# Defect formation energy and gap between filled and empty levels in point defects in crystals that contain selenium

Listed here are 20 point defects in crystals that contain selenium with their defect formation energy and gap between filled and empty levels, as calculated with rev-vdW-DF2 in Quantum ESPRESSO.

| crystal | crystal structure | defect | defect formation energy (eV) | gap between filled and empty levels (eV) |
|---|---|---|---|---|
| Sb4Te2Se3S | Cm | Se-on-Te antisite (site 2 of 2), cell of 30 atoms | -0.179 | 0.39 |
| WMoTe3Se | Cm | Se-on-W antisite (next to 3 Se and 3 Te), cell of 24 atoms | 2.634 | 0.00 |
| Sb2TeSe2 | R3m | Sb vacancy (next to 6 Se), cell of 34 atoms | 1.896 | 0.00 |
| WMoSe3S | P3m1 | Mo interstitial, cell of 25 atoms | 2.736 | 0.00 |
| WMoTe2Se2 | P3m1 | Se-on-W antisite, cell of 24 atoms | 2.854 | 0.00 |
| W2SeS3 | P3m1 | H interstitial, cell of 25 atoms | 1.663 | 0.00 |
| WMoSe2S2 | P3m1 | Cu interstitial, cell of 25 atoms | 1.227 | 0.00 |
| Mo4Se7S | Pm | H interstitial, cell of 25 atoms | 1.076 | 0.00 |
| Mo2TeSe2S | P3m1 | Te-on-Se antisite (site 1 of 2), cell of 24 atoms | 0.775 | 0.41 |
| W3MoSe8 | Pmm2 | W-on-Se antisite (site 2 of 4), cell of 24 atoms | 5.716 | 0.00 |
| Mo2Se3S | C2/m | Se vacancy (site 3 of 3), cell of 23 atoms | 2.968 | 0.20 |
| WMo3Te4Se4 | Pm | Te vacancy (site 2 of 4), cell of 23 atoms | 2.768 | 0.06 |
| GeSb2Te2Se2 | R3m | Se vacancy (next to 3 Sb), cell of 27 atoms | 1.487 | 0.07 |
| InGe2SbSe5 | P3m1 | Se vacancy (site 1 of 5), cell of 35 atoms | 1.575 | 0.00 |
| WTeSe | P-6m2 | W interstitial, cell of 25 atoms | 4.314 | 0.00 |
| Zr2Se3S | Cm | Se-on-S antisite, cell of 36 atoms | 0.478 | 0.29 |
| W2Te3Se | P3m1 | Te vacancy (site 3 of 3), cell of 23 atoms | 2.417 | 0.24 |
| W4TeSe7 | P3m1 | Se vacancy (site 6 of 7), cell of 35 atoms | 3.228 | 0.44 |
| GaInSe2 | P-3m1 | Ga vacancy, cell of 31 atoms | 2.233 | 0.00 |
| CdPbSeS | R3m | Se vacancy, cell of 27 atoms | 2.171 | 0.13 |

I find the highest defect formation energy for the W-on-Se antisite in W3MoSe8 and the lowest for the Se-on-Te antisite in Sb4Te2Se3S, at 5.716 eV and -0.179 eV respectively. Knowing the defect formation energy of a crystal in this table tells little about its gap between filled and empty levels. Among the crystals that contain tungsten, 10 in all, the defect formation energy averages 2.956 eV. The remaining crystals average 1.448 eV. Defect energies in this entry are for neutral defects whose atoms are exchanged with the pure elements.